Crystals that contain scandium: mean nearest-neighbour distance and density

The table below gives calculated mean nearest-neighbour distance and density for 13 crystals that contain scandium, obtained with PET-MAD-S 1.6 as implemented in UPET 0.3.1. The mean atomic mass is not a calculated result. It follows directly from the chemical formula.

<table>
<tr><th>crystal</th><th>structure</th><th>mean atomic mass (u)</th><th>mean nearest-neighbour distance (Å)</th><th>density (g/cm³)</th></tr>
<tr><td>Na2ScCuF6</td><td>Fm-3m</td><td>26.85</td><td>2.20</td><td>3.2</td></tr>
<tr><td>Sc3TiN4</td><td>Pm-3m</td><td>29.85</td><td>2.21</td><td>4.6</td></tr>
<tr><td>YSc3AlN5</td><td>Imm2</td><td>32.08</td><td>2.18</td><td>4.6</td></tr>
<tr><td>Sc2AgSiN4</td><td>P-6m2</td><td>35.24</td><td>1.97</td><td>4.7</td></tr>
<tr><td>LaScF6</td><td>P-3m1</td><td>37.23</td><td>2.21</td><td>4.2</td></tr>
<tr><td>Y3Sc4N7</td><td>R3m</td><td>38.90</td><td>2.32</td><td>5.1</td></tr>
<tr><td>YSc3InN5</td><td>Cm</td><td>40.86</td><td>2.23</td><td>5.5</td></tr>
<tr><td>LaScAlN3</td><td>P3m1</td><td>42.14</td><td>2.26</td><td>5.7</td></tr>
<tr><td>Y6ScAlN8</td><td>P2/m</td><td>44.84</td><td>2.35</td><td>5.5</td></tr>
<tr><td>Ba2ScNbO6</td><td>Fm-3m</td><td>50.85</td><td>2.20</td><td>6.0</td></tr>
<tr><td>YSc3Cu4</td><td>Im-3m</td><td>59.74</td><td>2.86</td><td>5.5</td></tr>
<tr><td>MgScSe2I</td><td>I-4m2</td><td>70.82</td><td>2.67</td><td>4.0</td></tr>
<tr><td>ScTaGa2As2</td><td>F222</td><td>85.87</td><td>2.70</td><td>8.4</td></tr>
</table>

As a rule, though not without exception, a larger mean nearest-neighbour distance is accompanied by a higher mean atomic mass in this set. The trend does not hold for Y3Sc4N7 and Ba2ScNbO6. Although Y3Sc4N7 has the larger mean nearest-neighbour distance of the two (2.32 Å versus 2.20 Å), its mean atomic mass of 38.90 u is lower than that of Ba2ScNbO6 (50.85 u). YSc3Cu4 has the largest mean nearest-neighbour distance of all entries, at 2.86 Å. At the other end is Sc2AgSiN4, with 1.97 Å.